Listed below are 16 crystals that contain hafnium with their static permittivity, Poisson's ratio and shear modulus. All values were computed with PBEsol using VASP 6.6.1.

| crystal | structure | static relative permittivity | Poisson's ratio | shear modulus (GPa) |
|---|---|---|---|---|
| ZrHfGe2O8 | Cm | 12.5 | 0.3555 | 58.6 |
| HfZnO3 | R3c | 27.6 | 0.3160 | 79.3 |
| HfGeO4 | Pmn2_1 | 19.3 | 0.2857 | 114.0 |
| Hf2SiGeO8 | P2/m | 22.5 | 0.2796 | 124.5 |
| ZrHf2O6 | C222 | 4.7 | 0.4260 | 11.3 |
| Hf2SiGeO8 | Cmm2 | 28.4 | 0.2710 | 126.5 |
| Hf3Si3N8 | R3 | 19.1 | 0.2949 | 76.4 |
| MgHfSe3 | R-3 | 25.8 | 0.3051 | 29.0 |
| HfPdSi | half-Heusler | 21.1 | 0.3215 | 64.9 |
| HfBN2Cl | I-4m2 | 16.6 | 0.4028 | 31.6 |
| Hf2GeSnO8 | P2/m | 19.1 | 0.2935 | 103.8 |
| Hf2N2O | I4/mmm | 12.5 | 0.3819 | 43.7 |
| ZrHfTiSiO8 | P2 | 18.1 | 0.3556 | 62.8 |
| ZrHfTiSiO8 | Imm2 | 88.3 | 0.3009 | 103.3 |
| HfZn2GeO6 | R3 | 23.7 | 0.3053 | 95.0 |
| ZrHfGe2O8 | I-4m2 | 14.2 | 0.3167 | 88.1 |

The table shows a broad inverse relation between static permittivity and Poisson's ratio: a higher static permittivity usually accompanies a lower Poisson's ratio. Counter to this, HfZnO3 combines a higher static permittivity than HfGeO4 (27.6 against 19.3) with a higher Poisson's ratio (0.3160 against 0.2857). ZrHfTiSiO8 (Imm2) and Hf2SiGeO8 (P2/m) also depart from the tendency. ZrHfTiSiO8 (Imm2) has the higher static permittivity (88.3 against 22.5), but its Poisson's ratio, 0.3009, is higher than that of Hf2SiGeO8 (P2/m), 0.2796. The static permittivity is highest for ZrHfTiSiO8 (Imm2) and lowest for ZrHf2O6, at 88.3 and 4.7 respectively.